Crystals of space group P2/m: Young's modulus, mean nearest-neighbour distance, transverse speed of sound and bulk modulus

Listed below are 17 crystals of space group P2/m with their Young's modulus, mean nearest-neighbour distance, transverse speed of sound and bulk modulus. These are calculated values, obtained with SevenNet-0 in SevenNet 0.13.0.

| crystal | Young's modulus (GPa) | mean nearest-neighbour distance (Å) | transverse speed of sound (km/s) | bulk modulus (GPa) |
|---|---|---|---|---|
| Mg2ZnCd3Se6 | 45.5 | 2.643 | 1.81 | 30.66 |
| Sn4Pb2Te3Se3 | 46.5 | 3.092 | 1.63 | 37.79 |
| Sn4TeSeS2 | 48.2 | 2.957 | 1.81 | 43.43 |
| Pb6SeS5 | 57.8 | 3.010 | 1.73 | 48.32 |
| Ni3Ag3Au2Sn4 | 29.4 | 2.686 | 0.99 | 80.57 |
| Mn2ZnCoF8 | 73.5 | 2.083 | 2.57 | 87.03 |
| MgPbB4C4 | 128.7 | 1.773 | 3.21 | 141.57 |
| Mg3CdO4 | 176.8 | 2.167 | 3.76 | 146.72 |
| BaSrHfSnO6 | 214.1 | 2.229 | 3.45 | 149.19 |
| CoCu | 129.2 | 2.475 | 2.30 | 164.03 |
| Co3Ni4Ag | 166.0 | 2.469 | 2.59 | 185.57 |
| Al2WMo3 | 56.8 | 2.661 | 1.46 | 197.49 |
| HfTiO | 203.5 | 2.186 | 2.77 | 224.47 |
| CoNi2Pt | 187.3 | 2.559 | 2.33 | 239.67 |
| FeNiPtIr | 156.4 | 2.616 | 1.89 | 251.60 |
| Zr2HfN3 | 262.9 | 2.274 | 3.27 | 267.01 |
| HfMo3N4 | 337.8 | 2.189 | 3.50 | 329.40 |

The highest Young's modulus belongs to HfMo3N4 (337.8 GPa), and the lowest Young's modulus to Ni3Ag3Au2Sn4 (29.4 GPa). There is a general tendency for the Young's modulus to be higher where the transverse speed of sound is higher. For MgPbB4C4 and CoNi2Pt the tendency is reversed. The transverse speed of sound is 3.21 km/s for MgPbB4C4 and 2.33 km/s for CoNi2Pt, while the Young's modulus is 128.7 GPa and 187.3 GPa, so that the Young's modulus of MgPbB4C4 is lower despite its higher transverse speed of sound. For BaSrHfSnO6 and HfMo3N4, the transverse speed of sound hardly differs (3.45 km/s against 3.50 km/s), while the Young's modulus differs clearly (214.1 GPa against 337.8 GPa).